This table holds volume per atom, maximum atomic spin moment and formation energy for 8 crystals of three elements, all calculated in VASP 6.6.1 at the PBE level.

```
crystal     structure  volume per atom (Å³)  max. spin moment of an atom (μB)  formation energy (eV/atom)
Ca2CuS3           P-6                 27.65                               0.3                      -1.081
LuAl4Ni          Cmcm                 16.88                               0.0                      -0.520
LaNi4B4        P4_2/n                 11.03                               0.0                      -0.383
Ta6Co16Ge7      Fm-3m                 12.62                               0.0                      -0.311
Zr2Cr3Fe         Amm2                 14.85                               1.1                      -0.074
Mn5SiC2        I4/mcm                  9.39                               1.0                      -0.054
Mn3Cr3Ge2       P-6m2                 12.15                               1.7                      -0.021
Fe2CuSb         I-42m                 15.12                               2.5                       0.221
```

In most pairs of crystals, the one with the larger maximum atomic spin moment also has the higher formation energy. Ca2CuS3 and LaNi4B4 break the pattern. Maximum atomic spin moment: 0.3 μB for Ca2CuS3, 0.0 μB for LaNi4B4. Formation energy: -1.081 eV/atom for Ca2CuS3, -0.383 eV/atom for LaNi4B4, so the formation energy of Ca2CuS3 is lower. Of all entries, Fe2CuSb shows the highest formation energy (0.221 eV/atom) and Ca2CuS3 the lowest (-1.081 eV/atom).